# Defect formation energy and maximum shift of a host atom of point defects in crystals that contain indium

This entry covers 14 point defects in crystals that contain indium. Their defect formation energy and maximum shift of a host atom were calculated with MACE-MPA-0, using MACE.

| crystal | crystal structure | defect | defect formation energy (eV) | max. shift of a host atom (Å) |
|---|---|---|---|---|
| AlGa2InO6 | R3 | Al-on-Ga antisite (site 2 of 2), cell of 40 atoms | -2.81 | 0.070 |
| ScAl3In2N6 | P3m1 | O interstitial, cell of 37 atoms | -1.10 | 0.601 |
| GaInP2 | Pm | Ga-on-In antisite (site 1 of 3), cell of 24 atoms | -0.33 | 0.159 |
| In4SbP3 | I-42m | P-on-Sb antisite, cell of 32 atoms | -0.24 | 0.175 |
| Mg3In | Cu3Au type | In vacancy, cell of 31 atoms | 1.12 | 0.012 |
| GaIn3Sb4 | R3m | In vacancy (site 1 of 3), cell of 31 atoms | 1.24 | 0.394 |
| GaInSbP | R3m | Ga vacancy, −0.75% biaxial strain in the (0001) plane, cell of 27 atoms | 1.30 | 0.400 |
| Sc2GaInO6 | P-3m1 | Cu interstitial, cell of 31 atoms | 1.44 | 1.252 |
| GaInAs2 | P3m1 | As-on-Ga antisite, cell of 36 atoms | 1.45 | 0.110 |
| AlGa3In2P6 | Cm | In vacancy (site 1 of 2), cell of 23 atoms | 2.64 | 0.247 |
| AlInAs2 | R3m | In interstitial, cell of 29 atoms | 2.81 | 0.308 |
| GaInN2 | P3m1 | Ga vacancy, cell of 35 atoms | 5.56 | 0.311 |
| Ga5InN6 | Pm | Ga vacancy (site 2 of 5), cell of 23 atoms | 6.90 | 0.188 |
| Al3InO6 | R3 | Al vacancy (site 1 of 3), cell of 39 atoms | 10.92 | 0.359 |

No clear link between maximum shift of a host atom and defect formation energy appears here.